Using HSE06 in the unnamed plane-wave code, we computed the band gap and volume per atom of 7 crystals that contain caesium. The table summarizes what came out. Unlike the other columns, the mean atomic mass needs no calculation, since the formula alone determines it.

| crystal | band gap (eV) | volume per atom (Å³) | mean atomic mass (u) |
|---|---|---|---|
| Cs2SnI6 (Fm-3m) | 0.96 | 46.12 | 127 |
| CsH (rock salt) | 3.27 | 32.40 | 67 |
| CsH (zinc blende) | 3.78 | 42.70 | 67 |
| CsI (zinc blende) | 4.63 | 83.51 | 130 |
| CsI (rock salt) | 4.89 | 59.01 | 130 |
| CsBr (zinc blende) | 5.03 | 68.51 | 106 |
| CsCl (zinc blende) | 5.51 | 59.58 | 84 |

Sorting by volume per atom and by mean atomic mass gives broadly similar orders, since crystals with a larger volume per atom tend to have a higher mean atomic mass. CsBr and CsI (rock salt) go against this tendency. The volume per atom of CsBr (68.51 Å³) is larger than that of CsI (rock salt) (59.01 Å³), yet its mean atomic mass (106 u) is lower than the mean atomic mass of CsI (rock salt) (130 u). Although the volume per atom of CsI (rock salt) (59.01 Å³) almost matches that of CsCl (59.58 Å³), the mean atomic mass does not: 130 u against 84 u. For CsCl 59.58 Å³, CsBr 68.51 Å³, CsI (zinc blende) 83.51 Å³, where only one element changes down a group of the periodic table, the volume per atom increases throughout. The volume per atom spans a range from 32.40 Å³ for CsH (rock salt) up to 83.51 Å³ for CsI (zinc blende).